### Calculated work function and density of states near the Fermi level of films that contain molybdenum

For this exercise we take 15 films that contain molybdenum and tabulate their work function and density of states near the Fermi level. Every value was calculated with SCAN, using GPAW. It should be borne in mind that the atomic positions and cell shapes come from a prior relaxation with PBEsol.

| crystal | crystal structure | film | work function (eV) | DOS within 0.2 eV of the Fermi level (states/eV per atom) |
|---|---|---|---|---|
| TiTaMoSi2Ge(100) | – | 8 Å, Ti at the surface | 3.4 | 0.604 |
| TiMoN(110) | I4_1md | 5.9 Å | 3.5 | 0.872 |
| TaMo4(0001) | R-3m | 13.7 Å | 4.0 | 0.642 |
| WMoSi4(100) | Cmmm | 9.0 Å | 4.3 | 0.409 |
| TaMoSi2Ge2(100) | – | 8 Å, Ge at the surface | 4.3 | 0.557 |
| W2MoSi5As(100) | – | 12 Å, As at the surface | 4.5 | 0.376 |
| IrMo(11-20) | WC type | 8.3 Å | 4.6 | 1.011 |
| WMoSi2Ge2(100) | – | 8 Å, Ge at the surface | 4.6 | 0.424 |
| TaMoSi2GeC(100) | – | 8 Å, C at the surface | 4.6 | 0.454 |
| Ag2Pt4Mo3(001) | – | 12 Å, Ag at the surface | 4.7 | 0.708 |
| WMo(010) | – | 9 Å, Mo at the surface | 4.8 | 0.771 |
| W2MoSi6(100) | – | 12 Å, Si at the surface | 4.8 | 0.286 |
| WMoSi2As2(100) | – | 8 Å, As at the surface | 4.9 | 0.680 |
| Pt2Mo(001) | – | 12 Å, Pt at the surface | 5.6 | 0.772 |
| IrMoO5(110) | Amm2 | 6.8 Å | 6.5 | 0.292 |

Setting the work function against the density of states near the Fermi level, we find no consistent pattern in these crystals. Looking down the work function column, the values run from 3.4 eV for TiTaMoSi2Ge(100) up to 6.5 eV for IrMoO5(110).